**Crystals that contain rhodium: calculated formation energy, volume per atom and density**

This memo covers 15 crystals that contain rhodium. Their formation energy, volume per atom and density come from RPBE calculations run in SIESTA and are given in the table that follows. Unlike the other columns, the mean atomic mass needs no calculation, since the formula alone determines it.

| crystal | structure | formation energy (eV/atom) | volume per atom (Å³) | density (g/cm³) | mean atomic mass (u) |
|---|---|---|---|---|---|
| RhW | P4/mmm | −0.1485 | 15.1 | 15.72 | 143.38 |
| Co3Rh | Cmmm | 0.0542 | 12.2 | 9.48 | 69.93 |
| Al5NiCu2Rh2 | C2/m | −0.5699 | 14.4 | 6.05 | 52.65 |
| La2InRh2 | P4/mbm | −0.6921 | 24.4 | 8.15 | 119.69 |
| LaRhSi3 | I4mm | −0.7885 | 18.5 | 5.85 | 65.22 |
| TaRhRu2 | P4/mmm | −0.3347 | 15.0 | 13.42 | 121.50 |
| Co4AgRh | P-6 | 0.2218 | 13.2 | 9.36 | 74.42 |
| La2CdRh2 | P4/mbm | −0.6426 | 24.3 | 8.16 | 119.21 |
| RhO2 | rutile | −0.7022 | 10.9 | 6.87 | 44.97 |
| LiLa2Rh2 | P4/mbm | −0.5156 | 23.9 | 6.81 | 98.12 |
| TaRhW2 | P4/mmm | 0.0323 | 16.5 | 16.39 | 162.88 |
| RhIrO4 | Cmmm | −0.7201 | 11.0 | 9.06 | 59.85 |
| Al2CoRh | P4/mmm | −0.8015 | 12.9 | 6.96 | 53.95 |
| TaAl2Rh | P4/mmm | −0.4818 | 15.6 | 8.98 | 84.46 |
| TaCo2Rh | P4/mmm | −0.2943 | 13.3 | 12.58 | 100.43 |

The highest formation energy in the table belongs to Co4AgRh, and the lowest formation energy belongs to Al2CoRh. Sorting by density and by formation energy gives broadly similar orders, since crystals with a higher density tend to have a higher formation energy. A counterexample: RhIrO4 (density 9.06 g/cm³, formation energy −0.7201 eV/atom) and LiLa2Rh2 (density 6.81 g/cm³, formation energy −0.5156 eV/atom). The density of RhIrO4 is higher, yet its formation energy is lower. Averaged over the 4 crystals that contain lanthanum, the formation energy is −0.6597 eV/atom, compared with −0.3404 eV/atom for the remaining crystals.